## Calculated maximum shift of a host atom, defect formation energy and outward shift of the neighbours for point defects in crystals that contain lithium

This table collects calculated maximum shift of a host atom, defect formation energy and outward shift of the neighbours for 6 point defects in crystals that contain lithium. The method throughout is PET-OMat-S, and the program is UPET.

```
crystal    crystal structure                                                                         defect  max. shift of a host atom (Å)  defect formation energy (eV)  mean outward shift of neighbours (Å)
LiAlSn2O6                 R3                                                   Li vacancy, cell of 39 atoms                           0.10                         4.756                                  0.09
NaLiTa2O4              P-3m1  Na-on-Ta antisite, −0.8% biaxial strain in the (0001) plane, cell of 32 atoms                           0.12                         1.707                                  0.06
Li2Si                   R-3m                                    Li vacancy (11-fold site), cell of 23 atoms                           0.30                         0.771                                 −0.07
LiAlH4                I4_1/a                                            Al-on-Li antisite, cell of 60 atoms                           0.09                         2.913                                 −0.05
LiAuS                   Fddd                                             S-on-Au antisite, cell of 24 atoms                           1.18                         1.229                                  0.27
LiMnAs                P4/nmm                                            Mn-on-As antisite, cell of 24 atoms                           0.06                         3.179                                 −0.05
```

Broadly, the maximum shift of a host atom moves against the defect formation energy: a higher defect formation energy mostly goes with a smaller maximum shift of a host atom. One exception is the Li vacancy in LiAlSn2O6. Its defect formation energy is higher than that of the Al-on-Li antisite in LiAlH4 (4.756 eV against 2.913 eV), yet its maximum shift of a host atom is larger (0.10 Å against 0.09 Å).